# Results for crystals of two elements: Drude plasma energy and mean nearest-neighbour distance

This table summarises the Drude plasma energy and mean nearest-neighbour distance of 6 crystals of two elements. Each value comes from a PBEsol calculation run in GPAW.

```
crystal               Drude plasma energy (eV)  mean nearest-neighbour distance (Å)
MgTl (CsCl type)                           9.2                                 3.12
Mg2Cd (antifluorite)                       7.2                                 2.88
ZrAl3 (Cu3Au type)                         6.7                                 2.88
CuPt3 (P4/mmm)                             7.0                                 2.66
TiCu (P3m1)                                2.8                                 2.63
NbN (Cm)                                   2.7                                 2.08
```

The mean nearest-neighbour distance ranges from 2.08 Å for NbN to 3.12 Å for MgTl. Sorting the table by mean nearest-neighbour distance shows the Drude plasma energy generally increasing as well, with some exceptions. The tendency does not hold for ZrAl3 and CuPt3. The mean nearest-neighbour distance is 2.88 Å for ZrAl3 and 2.66 Å for CuPt3, while the Drude plasma energy is 6.7 eV and 7.0 eV respectively, so the Drude plasma energy of ZrAl3 is lower. A near-identical mean nearest-neighbour distance, 2.66 Å for CuPt3 and 2.63 Å for TiCu, does not bring a similar Drude plasma energy. The values are 7.0 eV and 2.8 eV.